## Minimum direct gap, surface energy, mean nearest-neighbour distance and ionisation energy of films that contain silver

The minimum direct gap, surface energy, mean nearest-neighbour distance and ionisation energy given here for 10 films that contain silver came from PBEsol calculations run in the unnamed plane-wave code.

| crystal | crystal structure | film | minimum direct gap (eV) | surface energy (J/m²) | mean nearest-neighbour distance (Å) | ionisation energy (eV) |
|---|---|---|---|---|---|---|
| GaAg2BS4(100) | I-4 | 13.7 Å | 1.17 | 0.7 | 2.110 | 5.71 |
| AlAgO2(10-10) | P6_3/mmc | 7.5 Å | 2.17 | 1.0 | 1.927 | 5.19 |
| Ba2Ag2BiP(11-20) | P-6m2 | 4.7 Å | 0.75 | 0.6 | 2.785 | 3.42 |
| CsAg3S2(100) | C2/m | 14.6 Å | 0.46 | 0.5 | 2.609 | 4.02 |
| AlGaAg2As2I2(100) | C2 | 12.3 Å | 1.00 | 0.4 | 2.500 | 5.05 |
| BaAgP(11-20) | P6_3/mmc | 4.4 Å | 0.86 | 0.8 | 2.668 | 3.26 |
| Ag2Te(010) | P2_1/c | 6.6 Å | 0.48 | 0.3 | 2.713 | 4.84 |
| KAgSb2S4(100) | C2 | 13.6 Å | 1.26 | 0.1 | 2.528 | 4.73 |
| SrAgBiSe3(010) | P2_1/m | 6.3 Å | 0.98 | 0.6 | 2.708 | 4.75 |
| LiAgF4(001) | P2_1/c | 4.0 Å | 1.69 | 0.2 | 1.870 | 8.20 |

The minimum direct gap was largest for AlAgO2(10-10) and smallest for CsAg3S2(100), with values of 2.17 eV and 0.46 eV. Where the minimum direct gap was larger, the mean nearest-neighbour distance was mostly smaller. An example that did not follow was Ba2Ag2BiP(11-20) against CsAg3S2(100). The minimum direct gap was 0.75 eV for Ba2Ag2BiP(11-20) and 0.46 eV for CsAg3S2(100), yet the mean nearest-neighbour distance of Ba2Ag2BiP(11-20) (2.785 Å) was larger than that of CsAg3S2(100) (2.609 Å).